Density, formation energy and lattice parameter a of crystals of space group P-43m that contain antimony

We calculated the density, formation energy and lattice parameter a of 7 crystals of space group P-43m that contain antimony with SCAN, running the calculations in VASP. The table gathers the results. The mean atomic mass in the table is not a result of the calculations. It follows directly from the chemical formula.

```json
[
  {"crystal": "In4SbP3", "mean atomic mass (u)": 84.2, "density (g/cm³)": 5.1, "formation energy (eV/atom)": -0.2476, "a (Å)": 6.0465},
  {"crystal": "Si3Sb4", "mean atomic mass (u)": 81.6, "density (g/cm³)": 4.9, "formation energy (eV/atom)": 0.2526, "a (Å)": 5.7783},
  {"crystal": "Al4SbAs3", "mean atomic mass (u)": 56.8, "density (g/cm³)": 3.9, "formation energy (eV/atom)": -0.4713, "a (Å)": 5.7973},
  {"crystal": "In4SbAs3", "mean atomic mass (u)": 100.7, "density (g/cm³)": 5.6, "formation energy (eV/atom)": -0.2720, "a (Å)": 6.2034},
  {"crystal": "Ga4SbAs3", "mean atomic mass (u)": 78.2, "density (g/cm³)": 5.3, "formation energy (eV/atom)": -0.2914, "a (Å)": 5.7909},
  {"crystal": "GaIn3Sb4", "mean atomic mass (u)": 112.7, "density (g/cm³)": 5.6, "formation energy (eV/atom)": -0.1620, "a (Å)": 6.4258},
  {"crystal": "In4Sb3P", "mean atomic mass (u)": 106.9, "density (g/cm³)": 5.5, "formation energy (eV/atom)": -0.1814, "a (Å)": 6.3661}
]
```

Of all the crystals listed, GaIn3Sb4 has the largest lattice parameter a and Si3Sb4 the smallest lattice parameter a, with 6.4258 Å and 5.7783 Å. As a rough rule, crystals with a higher mean atomic mass also tend to have a larger lattice parameter a. Si3Sb4 and Al4SbAs3 run against this tendency. Si3Sb4 has the higher mean atomic mass of the two (81.6 u and 56.8 u), while its lattice parameter a is smaller (5.7783 Å and 5.7973 Å).